For 14 crystals of space group R3m that contain selenium we calculated the minimum optical phonon frequency, density and maximum zone-centre phonon frequency without LO shift with MACE-MPA-0+D3(BJ) in MACE 0.3.16, and the table collects the results. We didn't compute the mean atomic mass. It is set by the formula of each crystal.

```
crystal      min. optical phonon at Γ (cm⁻¹)  density (g/cm³)  max. phonon at Γ, no LO shift (cm⁻¹)  mean atomic mass (u)
Zn4Se3S                                 42.1            5.011                                   317                 66.31
BiSbSe3                                 49.0            6.909                                   202                113.53
MnBi2Te2Se2                             32.6            7.465                                   180                126.58
ZnCdSeS                                 45.7            4.989                                   293                 72.21
GaSe                                    57.9            5.022                                   292                 74.35
Sn4SeS7                                 54.5            4.660                                   326                 64.85
InSbSe3                                 41.9            6.155                                   216                 94.70
BiSb3Te5Se                              23.6            6.871                                   181                129.12
Zn4TeSe3                                32.7            5.377                                   237                 78.25
CdPbSeS                                 61.8            7.418                                   206                107.66
InSbTeSe2                               42.9            6.304                                   196                104.42
MoSeS                                  196.3            6.144                                   432                 68.99
Zn4Se3O                                −90.4            5.361                                   495                 64.30
Sc2Te2Se                                57.7            5.288                                   247                 84.82
```

Of all the crystals here, Zn4Se3O has the highest maximum zone-centre phonon frequency without LO shift, at 495 cm⁻¹, and MnBi2Te2Se2 has the lowest, at 180 cm⁻¹. If you sort by maximum zone-centre phonon frequency without LO shift, the mean atomic mass tends to drop as you go along. It is a tendency, not a strict rule. BiSbSe3 and InSbTeSe2 go against the trend. BiSbSe3 has the higher maximum zone-centre phonon frequency without LO shift of the two (202 cm⁻¹ versus 196 cm⁻¹), but its mean atomic mass of 113.53 u is higher than the 104.42 u we get for InSbTeSe2. Look at the signs first. Imaginary phonon frequencies get printed as negative numbers, so a minus sign in this table means the crystal isn't stable in this arrangement.